## Computed band gap, ionisation energy and electron affinity of films with (101) faces

Below are 9 films with (101) faces with their band gap, ionisation energy and electron affinity. Each value was calculated in VASP 6.6.1 with HSE06. Before these calculations, all structures had been relaxed with PBEsol.

| crystal | crystal structure | film | band gap (eV) | ionisation energy (eV) | electron affinity (eV) |
|---|---|---|---|---|---|
| Ge3S2O4(101) | – | 7 Å, S at the surface | 2.07 | 6.90 | 4.825 |
| Ge3Se2O4(101) | – | 7 Å, Se at the surface | 1.44 | 5.79 | 4.351 |
| TeO2(101) | P4_12_12 | 8.1 Å | 3.44 | 6.78 | 3.341 |
| InTlTe2(101) | I4/mcm | 8.1 Å | 1.38 | 5.09 | 3.716 |
| LiMgN(101) | – | 12 Å, Li at the surface | 2.12 | 3.86 | 1.745 |
| InTe(101) | I4/mcm | 8.1 Å | 0.62 | 4.46 | 3.845 |
| TiO2(101) | I4_1/amd | 14.0 Å | 3.91 | 8.46 | 4.549 |
| KLi3Mg4N4(101) | – | 12 Å, K at the surface | 0.43 | 1.82 | 1.390 |
| SnF2(101) | P4_12_12 | 8.6 Å | 4.39 | 6.47 | 2.079 |

Crystals with a larger electron affinity mostly have a higher ionisation energy as well. There are exceptions. Compare InTe(101) and SnF2(101). InTe(101) has the larger electron affinity, 3.845 eV against 2.079 eV. But its ionisation energy is lower, 4.46 eV against 6.47 eV.

Among these crystals, the electron affinity of Ge3S2O4(101) is largest, at 4.825 eV. The electron affinity of KLi3Mg4N4(101) is smallest, at 1.390 eV. 4 crystals in the table contain oxygen. Their mean electron affinity is 4.267 eV, against 2.555 eV for the rest.